Calculated density of states near the Fermi level and work function of films with (001) faces

For 10 films with (001) faces, we calculated the density of states near the Fermi level and work function using LDA as implemented in CP2K, and the results are collected here. We used structures previously relaxed at the r2SCAN level.

```
crystal	crystal structure	film	DOS within 0.2 eV of the Fermi level (states/eV per atom)	work function (eV)
In2Ni3Sb2(001)	C2/m	14.9 Å	0.4	4.13
NiSbS(001)	P2_13	5.9 Å	0.6	4.74
NiGe(001)	Pnma	5.7 Å	0.5	4.35
LaC2(001)	I4/mmm	16.3 Å	0.3	4.33
Ni2SiGe(001)	P2_1/m	11.3 Å	0.4	4.44
Y(001)	fcc	19.9 Å	1.9	2.92
YSe(001)	rock salt	14.2 Å	0.4	3.23
TiAl2(001)	I4_1/amd	12.1 Å	0.5	4.39
NiSi(001)	Pnma	8.3 Å	0.5	4.51
MgZn2(001)	C2/c	9.6 Å	0.3	3.92
```

No clear trend links the density of states near the Fermi level to the work function within this table. For the 5 crystals that contain nickel, the work function averages 4.43 eV. The other crystals average 3.76 eV. In this set, the work function spans 2.92 eV (Y(001)) to 4.74 eV (NiSbS(001)).